SevenNet calculations at the SevenNet-0 level were carried out for 10 crystals of four elements, and the resulting Young's modulus, volume per atom and density are tabulated below.

| crystal | structure | Young's modulus (GPa) | volume per atom (Å³) | density (g/cm³) |
|---|---|---|---|---|
| Hf6TaNbC8 | C2/m | 364.8 | 12.2 | 12.2 |
| Ba2NbFeO6 | Amm2 | 161.4 | 14.1 | 6.1 |
| CaMgRh4O8 | F-43m | 47.9 | 12.3 | 5.8 |
| K3TaNb2O9 | Cm | 74.7 | 13.5 | 5.2 |
| NaLaZr2O6 | Pmm2 | 130.5 | 14.6 | 5.0 |
| Y3InP3N | P4/mmm | 109.4 | 21.3 | 4.8 |
| Y2Al2SiGe | Amm2 | 75.3 | 20.2 | 4.6 |
| Si10GeSn4C | Cm | 61.7 | 22.1 | 3.9 |
| CsRbGeF6 | F-43m | 15.4 | 20.2 | 3.7 |
| Na2Li2TeSe | R3m | 23.1 | 25.6 | 2.9 |

Among the crystals listed, Hf6TaNbC8 has the highest Young's modulus, at 364.8 GPa, and CsRbGeF6 the lowest, at 15.4 GPa. Crystals with a higher density tend to have a higher Young's modulus as well. An exception is formed by CaMgRh4O8 and Y3InP3N: the density of CaMgRh4O8 (5.8 g/cm³) is higher than that of Y3InP3N (4.8 g/cm³), yet its Young's modulus (47.9 GPa) is lower than that of Y3InP3N (109.4 GPa).